## Band gap and mean nearest-neighbour distance of films that contain arsenic, calculated values

The table lists the band gap and mean nearest-neighbour distance of 15 films that contain arsenic, calculated with PBEsol in VASP 6.6.1.

```
crystal	crystal structure	film	band gap (eV)	mean nearest-neighbour distance (Å)
Ga3AsPN(010)	Cm	5.5 Å	0.63	2.0755
GaInAsN(11-20)	R3m	7.2 Å	0.19	2.1546
In3AsPN(100)	Imm2	4.0 Å	0.37	2.3050
CdGeAsP(11-20)	R3m	4.1 Å	1.14	2.3324
Ga4InAs2P3(11-20)	R3m	7.9 Å	1.07	2.3727
AlGa3As2P2(11-20)	R3m	5.9 Å	0.24	2.3780
GaAs(110)	–	8 Å, As at the surface	0.96	2.4383
Al5SbAs4(11-20)	R3m	8.2 Å	0.86	2.4638
WAs(110)	I4_1md	7.1 Å	0.00	2.4876
Al2InAs3(100)	I-4m2	6.2 Å	0.17	2.4934
GaIn2As3(010)	Cc	19.0 Å	0.45	2.5080
Ta2AsP(010)	Imm2	8.5 Å	0.00	2.5120
In3As2P(100)	I-4m2	4.3 Å	1.47	2.5418
BaPd2As2(100)	I4/mmm	4.4 Å	0.00	2.5803
Na2Mg2SbAs(110)	Pmma	9.0 Å	0.89	2.7793
```

Of all entries, the mean nearest-neighbour distance is largest for Na2Mg2SbAs(110), at 2.7793 Å, and smallest for Ga3AsPN(010), at 2.0755 Å. The mean nearest-neighbour distance and the band gap of these crystals do not appear to be related in any systematic way.